**Mean nearest-neighbour distance, elastic constant C11, formation energy and elastic constant C12 of crystals that contain chlorine**

Here we collect 10 crystals that contain chlorine. For each, the mean nearest-neighbour distance, elastic constant C11, formation energy and elastic constant C12 were calculated with PBEsol, using the unnamed code.

```
crystal    structure  mean nearest-neighbour distance (Å)  C11 (GPa)  formation energy (eV/atom)  C12 (GPa)
MgZr2P3Cl     P4/mmm                                2.587     163.63                       -1.07         96
Cd2SbCl          R3m                                2.745      47.00                       -0.26         44
Ag2ClF        P4/mmm                                2.505      67.14                       -0.62         63
BaSrAsCl      P4/mmm                                3.155      63.71                       -1.68         34
Cs2AuPCl6     P4/mmm                                2.654      78.97                       -1.11         32
NbGaCl6          R-3                                2.423      19.06                       -1.17          4
Sr5Br8Cl2       P4/n                                3.031      56.23                       -2.36         23
Pb5Br8Cl2       P4/n                                3.027      62.52                       -1.08         30
LiCuBrCl        P3m1                                2.358      54.16                       -1.03         34
Rb3Cr2Cl9   P6_3/mmc                                2.542      25.39                       -1.59          9
```

There is a general tendency for the elastic constant C12 to be higher in crystals whose elastic constant C11 is higher. Compare Cs2AuPCl6 with Cd2SbCl. Although the elastic constant C11 of Cs2AuPCl6 (78.97 GPa) is higher than that of Cd2SbCl (47.00 GPa), the elastic constant C12 of Cs2AuPCl6 (32 GPa) is lower than that of Cd2SbCl (44 GPa). For the elastic constant C11, the two extremes are MgZr2P3Cl, at 163.63 GPa, and NbGaCl6, at 19.06 GPa.